Computed volume per atom, bulk modulus, minimum direct gap and Young's modulus of crystals that contain gallium

This memo reports volume per atom, bulk modulus, minimum direct gap and Young's modulus for 6 crystals that contain gallium. All values come from PW91 calculations in GPAW.

```
crystal    structure  volume per atom (Å³)  bulk modulus (GPa)  minimum direct gap (eV)  Young's modulus (GPa)
AlGaSbP         Pmm2                25.157                61.5                     0.39                  92.11
GaAlAs2        P-4m2                23.696                65.8                     0.84                 100.21
GaP      zinc blende                21.233                79.3                     1.45                 122.86
GaBP2           P3m1                16.280               103.8                     0.88                 181.53
GaN         wurtzite                12.106               185.2                     1.62                 253.19
GaN        NiAs type                10.065               216.6                     1.29                 177.91
```

The bulk modulus ranges from 61.5 GPa for AlGaSbP up to 216.6 GPa for GaN (NiAs type). Sorting by bulk modulus gives exactly the reverse of the order by volume per atom, without exception. Crystals that contain phosphorus, 3 in all, average 81.5 GPa in bulk modulus, against 155.9 GPa for the remainder.